# A look at band gap, density and volume per atom in crystals that contain oxygen

None of the values below were measured. The band gap, density and volume per atom of these 13 crystals that contain oxygen were calculated with r2SCAN in GPAW 26.7.0.

| crystal | band gap (eV) | density (g/cm³) | volume per atom (Å³) |
|---|---|---|---|
| Ca3SiO (Pm-3m) | 0.221 | 2.62 | 20.8 |
| ScTi2AuO6 (I-42m) | 1.084 | 6.59 | 10.9 |
| RbO (rock salt) | 0.000 | 3.69 | 22.8 |
| AlGaCu2O4 (P-3m1) | 1.615 | 5.68 | 10.5 |
| Ba3ZrTi2O9 (P4mm) | 2.202 | 6.05 | 13.6 |
| TiGe2SnO6 (Fm-3m) | 2.174 | 5.58 | 12.1 |
| Na2O (antifluorite) | 2.570 | 2.45 | 14.0 |
| NbO2 (rutile) | 0.000 | 5.91 | 11.7 |
| K3TaBi2O9 (P4/mmm) | 0.000 | 6.86 | 13.9 |
| TaNbO5 (Pm) | 2.179 | 6.11 | 13.7 |
| TiGeO4 (Pnc2) | 2.862 | 5.26 | 9.7 |
| CoO (rock salt) | 0.000 | 6.63 | 9.4 |
| ZrHf2O6 (Immm) | 4.085 | 9.27 | 10.8 |

Set side by side, the band gaps and volumes per atom in the table do not follow each other in any obvious way.